### The degree of spin polarisation near the Fermi level and mean nearest-neighbour distance of crystals that contain iron

We look at 13 crystals that contain iron in this table. The columns hold the degree of spin polarisation near the Fermi level and mean nearest-neighbour distance. Every value was calculated with CP2K using LDA.

| crystal | structure | degree of spin polarisation (%) | mean nearest-neighbour distance (Å) |
|---|---|---|---|
| Fe4Te3S | Amm2 | 6 | 2.3704 |
| Fe2TeSe | P4mm | 11 | 2.4187 |
| MnFe3N | Pm-3m | 12 | 2.0131 |
| FeSe | zinc blende | 16 | 2.2342 |
| Fe3Pb2 | R-3m | 16 | 2.5606 |
| FeTe | NiAs type | 38 | 2.5681 |
| MnFeTe2 | P-4m2 | 40 | 2.5455 |
| FeSe | NiAs type | 40 | 2.4573 |
| AlFe3 | Fm-3m | 48 | 2.4270 |
| FeSb | NiAs type | 48 | 2.5258 |
| FeCo | CsCl type | 59 | 2.4050 |
| MnGaFeAs | P2_1 | 61 | 2.3396 |
| MnFe2Si | Heusler | 98 | 2.3720 |

In this set, FeTe has the largest mean nearest-neighbour distance: 2.5681 Å. MnFe3N lies at the other end, with 2.0131 Å. In this table, knowing the mean nearest-neighbour distance of a crystal tells you little about its degree of spin polarisation near the Fermi level. The two are not clearly linked. Compare Fe2TeSe and FeCo. Their mean nearest-neighbour distance is nearly the same: 2.4187 Å and 2.4050 Å. Their degree of spin polarisation near the Fermi level is clearly not: 11 % and 59 %.